The following table collects band gap, effective hole mass and effective electron mass for 9 crystals of four elements. These are calculated values, obtained with AM05 using Quantum ESPRESSO. Before these calculations, the structures had been relaxed with another method, PBE. The column with the mean atomic mass is not calculated. Its values follow from the formula of each crystal.

| crystal | mean atomic mass (u) | band gap (eV) | hole mass (mₑ) | electron mass (mₑ) |
|---|---|---|---|---|
| LaLu2SbO6 (R32) | 71 | 1.046 | 2.2 | 0.58 |
| AlIn2AsP2 (P3m1) | 66 | 0.749 | 0.1 | 0.06 |
| Y2GaInN4 (I-4m2) | 52 | 1.338 | 0.9 | 0.20 |
| Y2ScInN4 (I-4m2) | 49 | 0.774 | 0.4 | 0.30 |
| Y2AlInN4 (I-4m2) | 47 | 1.534 | 0.8 | 0.40 |
| ScGaIn2O6 (R3) | 44 | 2.156 | 2.0 | 0.27 |
| Sc2AlBiO6 (R32) | 42 | 1.669 | 3.7 | 0.91 |
| Li2NbBiO6 (R-3) | 41 | 1.212 | 2.2 | 0.76 |
| Mg2TiGeO6 (R3) | 27 | 3.167 | 1.6 | 1.31 |

There is a tendency in the table for the effective electron mass to be smaller where the mean atomic mass is higher. We should not read too much into this tendency. For LaLu2SbO6 the mean atomic mass is 71 u and for ScGaIn2O6 it is 44 u, so LaLu2SbO6 has the higher mean atomic mass. Its effective electron mass, however, is larger, at 0.58 mₑ against 0.27 mₑ. The mean effective electron mass is 0.25 mₑ for the 5 crystals that contain indium, and 0.89 mₑ for those that do not.

With AM05, calculated band gaps tend to come out smaller than the measured values.